Computed change in volume per atom and substitution energy of vanadium-doped crystals

The data cover 11 vanadium-doped crystals. Their change in volume per atom and substitution energy were computed in UPET at the PET-OMat-S level.

| crystal | crystal structure | defect | change in volume (%) | substitution energy (eV) |
|---|---|---|---|---|
| TiAl2 | I4_1/amd | V-doped, cell of 24 atoms | -1.034 | 0.74 |
| TaNbN | P3m1 | V-doped, cell of 27 atoms | -1.003 | 0.04 |
| TiSiC2 | P3m1 | V-doped, cell of 36 atoms | -0.911 | 0.33 |
| Ti2GeC | P6_3/mmc | V-doped, cell of 32 atoms | -0.733 | 0.68 |
| Ti4C3N | Pm-3m | V-doped, cell of 32 atoms | -0.699 | 1.13 |
| Ta | bcc | V-doped, cell of 32 atoms | -0.668 | 0.20 |
| ScTe | NiAs type | V-doped, +1% biaxial strain in the (0001) plane, cell of 36 atoms | -0.643 | 2.05 |
| Ti2MoSi6 | C222 | V-doped, cell of 36 atoms | -0.392 | 0.15 |
| AlP | zinc blende | V-doped, cell of 54 atoms | 0.112 | 1.71 |
| Cu2SiS3 | Cc | V-doped, cell of 36 atoms | 0.588 | -0.50 |
| SiC | wurtzite | V-doped, cell of 36 atoms | 0.644 | 1.91 |

No clear link between the change in volume per atom and the substitution energy appears in these data. Split the table by whether the crystals contain silicon. The 4 that do have a mean change in volume per atom of -0.018 %. The others average -0.667 %. The defects carry no charge. Atoms are exchanged with the pure elements in the energy calculation.